**Sheets that contain germanium, computed minimum direct gap and energy above the bulk**

The table below lists the minimum direct gap and energy above the bulk of 15 sheets that contain germanium, calculated with r2SCAN+D3(BJ) in GPAW.

```
crystal	form	minimum direct gap (eV)	energy above the bulk (J/m²)
GeSnSe4	2 layers	0.628	0.32
GeSnBi4Te8	single layer	0.632	0.32
GeSnSe3S	single layer	0.685	0.31
GeSn3Se8	2 layers	0.732	0.31
GeSeS	2 layers	0.777	0.33
GeSn2Se5S	single layer	0.799	0.30
Ge3As2P	2 layers	1.352	0.36
GeP	2 layers	1.508	0.35
GeSn3S8	single layer	1.568	0.28
GeAs	single layer	1.910	0.36
GeS2	2 layers	1.989	0.30
Ge2CO2	5 layers	2.046	0.47
GeAsSe	2 layers	2.150	0.31
Si3GeC2O4	2 layers	2.300	0.47
ZnGeCl6	single layer	3.063	0.18
```

No clear relation between the energy above the bulk and the minimum direct gap is apparent in this table.